For 16 crystals that contain titanium, the Debye temperature, density and maximum zone-centre phonon frequency without LO shift were calculated with PET-OMat-S in UPET 0.3.1, and the results are collected in the following table.

\begin{tabular}{lrrrr}
\hline
crystal & structure & elastic Debye temperature (K) & density (g/cm³) & max. phonon at Γ, no LO shift (cm⁻¹) \\
\hline
ZrTi2WC4 & R-3m & 704.14 & 7.96 & 714.11 \\
ZrTiVN3 & P3m1 & 685.48 & 6.30 & 562.01 \\
HfTi2VN4 & P2/m & 660.62 & 7.90 & 625.25 \\
Ca2TiRuO6 & P4/mmm & 606.94 & 4.57 & 803.97 \\
TiNi2O4 & spinel & 578.91 & 5.11 & 740.82 \\
TiCo6Si3Ge3 & P-6m2 & 566.15 & 7.29 & 464.40 \\
HfTiTaAl9 & Fmm2 & 507.56 & 5.50 & 355.80 \\
TiRu & CsCl type & 485.61 & 8.46 & 214.14 \\
TiTaCo12W2 & Amm2 & 482.72 & 11.62 & 273.71 \\
TiNbAl3RhRu4 & Amm2 & 473.74 & 8.41 & 331.05 \\
LaTi2SbO6 & R3 & 398.45 & 5.83 & 559.97 \\
TiPd3 & Cu3Au type & 391.04 & 10.10 & 205.03 \\
TiMoGe & P-62m & 385.18 & 7.53 & 300.92 \\
TiTaAlRu & P4mm & 349.57 & 9.26 & 295.33 \\
Ti3Al2W3 & R32 & 345.38 & 9.75 & 312.24 \\
TiCrSb2 & P-3m1 & 296.31 & 6.70 & 237.89 \\
\hline
\end{tabular}

A tendency is seen for the maximum zone-centre phonon frequency without LO shift to decrease as the density increases: crystals with a higher density mostly show a lower maximum zone-centre phonon frequency without LO shift. The tendency does not hold for ZrTi2WC4 and HfTiTaAl9. Here ZrTi2WC4 has the higher density (7.96 g/cm³, against 5.50 g/cm³ for HfTiTaAl9), but its maximum zone-centre phonon frequency without LO shift, 714.11 cm⁻¹, is higher than the 355.80 cm⁻¹ found for HfTiTaAl9.